**Results for crystals that contain indium: volume per atom and density**

For 11 crystals that contain indium, the volume per atom and density were calculated with SevenNet-0. The calculations were performed with SevenNet 0.13.0, and the results are collected in the table.

```
crystal	structure	volume per atom (Å³)	density (g/cm³)
In2BiAs	P-4m2	34.69	6.1
AlInAs2	R3m	26.54	4.6
GaInAsP	Pmn2_1	24.79	4.9
Ga5InAs6	R3	24.71	5.1
In3As2N	P3m1	24.58	5.7
InAuPd	half-Heusler	21.54	10.7
InAg2Au	P3m1	19.69	11.1
InCuO	Pma2	17.40	6.2
LiIn3Co6Sb3	P-6m2	16.05	8.5
ZrInCN	P4/mmm	12.93	7.4
ScInN2	R-3m	12.25	6.4
```

In general, a higher density is accompanied by a smaller volume per atom. One deviation from the trend is found when InAg2Au is compared with ScInN2: with a higher density (11.1 g/cm³ against 6.4 g/cm³), InAg2Au nevertheless has a volume per atom that is larger (19.69 Å³ against 12.25 Å³).

Since density is the mean atomic mass divided by the volume per atom, the greater density of InAg2Au relative to ScInN2 results from its heavier atoms (132 u against 47 u), despite its larger volume per atom. An additional case in which the trend is not obeyed is given by In2BiAs and GaInAsP. Of the two, the higher density is found for In2BiAs, at 6.1 g/cm³ versus 4.9 g/cm³, while the volume per atom of In2BiAs is larger, at 34.69 Å³ versus 24.79 Å³. The higher density of In2BiAs compared with GaInAsP, despite its larger volume per atom, is explained by the higher mean atomic mass of In2BiAs, 128 u against 73 u. Among the crystals in the table, 5 contain arsenic. Their mean density is 5.3 g/cm³, while that of the others is 8.4 g/cm³. The density ranges from 4.6 g/cm³ for AlInAs2 to 11.1 g/cm³ for InAg2Au. Comparable values of the density are obtained for In2BiAs and InCuO (6.1 g/cm³ and 6.2 g/cm³). Their volumes per atom, however, are clearly different: 34.69 Å³ for In2BiAs and 17.40 Å³ for InCuO.

It should be kept in mind that these calculations give no indication of whether all of the crystals can be prepared. Some of them exist only on paper.